Band gaps of crystals of space group C222

The table below lists the band gaps of 6 crystals of space group C222, as calculated with G0W0@PBE in VASP. The crystal structures had been relaxed with PBE before these calculations. Unlike the other columns, the mean atomic mass is not calculated but taken from the formula.

| crystal | band gap (eV) | mean atomic mass (u) |
|---|---|---|
| Ti2GeO6 | 6.124 | 29.4 |
| ZrTi3O8 | 3.684 | 30.2 |
| ZrSi3O8 | 6.570 | 25.3 |
| ZrHfTi2O8 | 3.776 | 41.1 |
| Si2CO6 | 8.812 | 18.2 |
| Ti2CO6 | 5.378 | 22.6 |

The largest band gap is found for Si2CO6 and the smallest for ZrTi3O8. In general, a higher mean atomic mass goes together with a smaller band gap. Not every pair follows this pattern. For Ti2GeO6 the mean atomic mass is 29.4 u and for Ti2CO6 it is 22.6 u, so Ti2GeO6 has the higher mean atomic mass, yet the band gap of Ti2GeO6, 6.124 eV, is larger than the 5.378 eV of Ti2CO6. Of the crystals in the table, 3 contain zirconium. Their mean band gap is 4.677 eV, and that of the others 6.771 eV.